For this report, the formation energy, density and mean nearest-neighbour distance of 19 crystals that contain antimony were calculated with rVV10 using the unnamed code, and the results are collected in the following table.

| crystal | formation energy (eV/atom) | density (g/cm³) | mean nearest-neighbour distance (Å) |
|---|---|---|---|
| Sb2H2C9S2Cl2 (P-1) | 0.1590 | 2.780 | 1.493 |
| B2SbN (P-3m1) | 0.5509 | 4.909 | 1.819 |
| AlB5Sb2N4 (P3m1) | 0.3999 | 4.119 | 1.866 |
| Al4In2Sb3N3 (P3m1) | −0.2696 | 5.223 | 2.326 |
| Sc4In2Sb3N3 (P3m1) | −0.6166 | 5.074 | 2.387 |
| Pb2Sb2O5 (P-3m1) | −1.0504 | 7.949 | 2.444 |
| Ga3GeSbS7 (P3m1) | −0.5136 | 4.153 | 2.545 |
| Mn2SbBr (P3m1) | 0.0272 | 5.127 | 2.650 |
| InSbS (C2/m) | −0.3712 | 4.917 | 2.679 |
| Bi2Sb2Te3S3 (Pm) | −0.2560 | 6.165 | 2.852 |
| GeSb2Se4 (I-4m2) | −0.1529 | 5.452 | 2.871 |
| CdPdSb3 (I4mm) | 0.0501 | 7.615 | 2.905 |
| Ge2SnSb6Te9S3 (Cm) | −0.1986 | 5.680 | 2.954 |
| Sc2GeSb2Te7 (P3m1) | −0.5526 | 5.695 | 2.969 |
| PbSb2Te2S2 (R-3m) | −0.3544 | 6.090 | 3.002 |
| Ge2Sb4Te7Se (Cm) | −0.1310 | 5.931 | 3.006 |
| CdSb4Te7 (P-3m1) | −0.1511 | 6.204 | 3.078 |
| Bi3SbTe6 (Pm) | −0.1989 | 7.046 | 3.122 |
| SnSb2Te4 (R-3m) | −0.1764 | 6.076 | 3.123 |

The two ends of the range of mean nearest-neighbour distance are SnSb2Te4, with the largest mean nearest-neighbour distance of 3.123 Å, and Sb2H2C9S2Cl2, with the smallest mean nearest-neighbour distance of 1.493 Å. The mean nearest-neighbour distance and the density appear to be linked, since a larger mean nearest-neighbour distance generally comes with a higher density in this set. When Sc2GeSb2Te7 and Pb2Sb2O5 are compared, the tendency is reversed: Sc2GeSb2Te7 has the larger mean nearest-neighbour distance, 2.969 Å against 2.444 Å, yet its density is lower, 5.695 g/cm³ against 7.949 g/cm³. This type of calculation does not reveal whether each of these crystals can be made, and some of them have only been proposed on paper.